### Table of computed lattice parameter c and lattice parameter b for crystals of space group Pmc2_1 that contain antimony

The table lists the lattice parameter c and lattice parameter b of 7 crystals of space group Pmc2_1 that contain antimony. We calculate all values with PBEsol in the unnamed plane-wave code.

| crystal | c (Å) | b (Å) |
|---|---|---|
| GaInSbAs | 7.10 | 7.45 |
| GaInSbN | 6.16 | 6.90 |
| BaNa2CdSb2 | 8.31 | 9.03 |
| Na2SrCdSb2 | 8.00 | 9.08 |
| InAlSb2 | 7.35 | 7.72 |
| SrLi2CdSb2 | 7.92 | 8.32 |
| K2SrCdSb2 | 8.14 | 9.80 |

The lattice parameter c and the lattice parameter b follow a common trend: where the lattice parameter c is larger, the lattice parameter b is usually larger too. BaNa2CdSb2 and Na2SrCdSb2 illustrate a departure: the lattice parameter c is 8.31 Å for BaNa2CdSb2 and 8.00 Å for Na2SrCdSb2, but the lattice parameter b of BaNa2CdSb2 (9.03 Å) is smaller than that of Na2SrCdSb2 (9.08 Å). The 3 crystals that contain indium have a mean lattice parameter c of 6.87 Å, and the remaining ones a mean lattice parameter c of 8.09 Å. The table spans lattice parameter c values between 6.16 Å, for GaInSbN, and 8.31 Å, for BaNa2CdSb2.

These calculations do not show whether all of these crystals can be made, and some of them exist only on paper.